For 9 crystals with the Heusler structure, the volume per atom and maximum atomic spin moment were calculated with LDA, using SIESTA 5.4.2, and are listed in the table.

```
crystal  volume per atom (Å³)  max. spin moment of an atom (μB)
Co2NiSn                 12.19                              0.82
Al2CoPt                 12.57                              0.63
MnAlRu2                 12.61                              2.26
CoCu2Sn                 12.96                              0.50
FeRu2Sn                 14.34                              2.98
FeOs2Sn                 14.59                              2.78
Mn2AuPd                 14.60                              3.76
FeIr2Sn                 14.78                              2.89
Hf2CoPd                 15.88                              0.00
```

The volume per atom is largest for Hf2CoPd and smallest for Co2NiSn, with values of 15.88 Å³ and 12.19 Å³. Knowing the maximum atomic spin moment of a crystal here says little about its volume per atom. The mean volume per atom is 14.57 Å³ among the 3 crystals that contain iron and 13.47 Å³ among those that do not.